For 13 films that contain silicon, the density of states near the Fermi level, mean nearest-neighbour distance and work function were computed with PBEsol, using GPAW 26.7.0. The results are given in the table.

| crystal | crystal structure | film | DOS within 0.2 eV of the Fermi level (states/eV per atom) | mean nearest-neighbour distance (Å) | work function (eV) |
|---|---|---|---|---|---|
| SiGeC(010) | Imm2 | 5.1 Å | 0.4 | 2.01 | 5.1 |
| CoWSi(100) | Pnma | 12.0 Å | 0.9 | 2.33 | 4.9 |
| NiSi(100) | Pmmn | 8.9 Å | 0.4 | 2.30 | 4.8 |
| FePdSi4(11-20) | R-3m | 7.5 Å | 0.5 | 2.30 | 4.8 |
| CoMoSi(110) | half-Heusler | 5.8 Å | 0.6 | 2.31 | 4.8 |
| CoNiSi4(11-20) | R-3m | 3.8 Å | 0.5 | 2.28 | 4.7 |
| SiGe2C(100) | Pmn2_1 | 9.3 Å | 0.3 | 2.04 | 4.5 |
| TiNiSi2(100) | Pmn2_1 | 7.6 Å | 0.5 | 2.38 | 4.3 |
| CaSi2(11-20) | – | 8 Å, Ca at the surface | 0.3 | 2.62 | 3.9 |
| LuScPt3Si2(010) | – | 9 Å, Lu at the surface | 0.5 | 2.53 | 3.5 |
| SrSi2(11-20) | R-3m | 9.7 Å | 0.5 | 2.61 | 3.2 |
| BaSi2(11-20) | P-3m1 | 8.1 Å | 0.4 | 2.73 | 3.2 |
| Ba3Al2Si2(100) | Immm | 8.5 Å | 0.8 | 2.86 | 2.7 |

Crystals with a larger mean nearest-neighbour distance mostly have a smaller work function, though this is a tendency and not a strict rule. The trend does not hold for CoWSi(100) and SiGe2C(100). The mean nearest-neighbour distance is 2.33 Å for CoWSi(100) and 2.04 Å for SiGe2C(100), while the work function is 4.9 eV and 4.5 eV respectively, so the work function of CoWSi(100) is larger.